**Calculated effective electron mass and band gap for crystals that contain sulfur**

For 15 crystals that contain sulfur, effective electron mass and band gap as calculated with PBE using GPAW 26.7.0.

| crystal | electron mass (mₑ) | band gap (eV) |
|---|---|---|
| Zn2Cd2SeS3 (Fmm2) | 0.12 | 1.125 |
| Zn3Cd5SeS7 (P3m1) | 0.12 | 0.664 |
| Mg2ZnTe2S (P3m1) | 0.16 | 0.584 |
| AlAgSeS (I2_12_12_1) | 0.17 | 1.439 |
| Ga4Se3S3 (P1) | 0.18 | 1.154 |
| Ga4SeS5 (P1) | 0.22 | 1.413 |
| Mg4TeSeS2 (Pm) | 0.22 | 1.963 |
| CuHgSBr (Pmma) | 0.27 | 0.453 |
| HfS2 (Fd-3m) | 0.32 | 0.665 |
| ZnPbSeS (Pmm2) | 0.33 | 0.539 |
| Sc2GeSe3S (Imm2) | 0.46 | 0.488 |
| ScBiSO2 (I4mm) | 0.50 | 1.663 |
| RbYS2 (R-3m) | 0.58 | 2.352 |
| TaNbCu2S6 (Pmc2_1) | 1.08 | 0.319 |
| BaLiB3S6 (Cc) | 1.50 | 2.791 |

Here, knowing effective electron mass says little about band gap. Averaged over the 8 crystals that contain selenium, effective electron mass is 0.23 mₑ. The remaining crystals average 0.63 mₑ. Calculated with PBE, band gaps usually come out smaller than in measurements. The calculations leave open whether every crystal here can be made. Some are known only on paper.